For 7 films with (11-20) faces, we calculated the band gap and electron affinity with BLYP, using SIESTA. The results are collected in the table below. The crystal structures were relaxed beforehand with r2SCAN, a different method from the one used for these values.

```
crystal             crystal structure   film  band gap (eV)  electron affinity (eV)
GaAlAs2(11-20)                    R3m  4.0 Å           1.94                     3.2
Si6GeC(11-20)                     R3m  3.7 Å           0.57                     3.9
NaYS2(11-20)                     R-3m  6.0 Å           1.56                     2.5
NaCrS2(11-20)                    R-3m  7.1 Å           0.17                     3.6
SnPb4Te3S2(11-20)                R-3m  8.8 Å           1.06                     3.2
AlGa2In2Sb5(11-20)                R3m  9.0 Å           0.80                     3.4
NaNbO3(11-20)                     R3c  5.5 Å           3.30                     2.1
```

The band gap ranges from 0.17 eV for NaCrS2(11-20) to 3.30 eV for NaNbO3(11-20). In most cases, the crystal with the larger band gap has the smaller electron affinity. Against the tendency, the electron affinity of GaAlAs2(11-20) is larger than that of NaYS2(11-20) (3.2 eV against 2.5 eV), even though GaAlAs2(11-20) has the larger band gap (1.94 eV against 1.56 eV).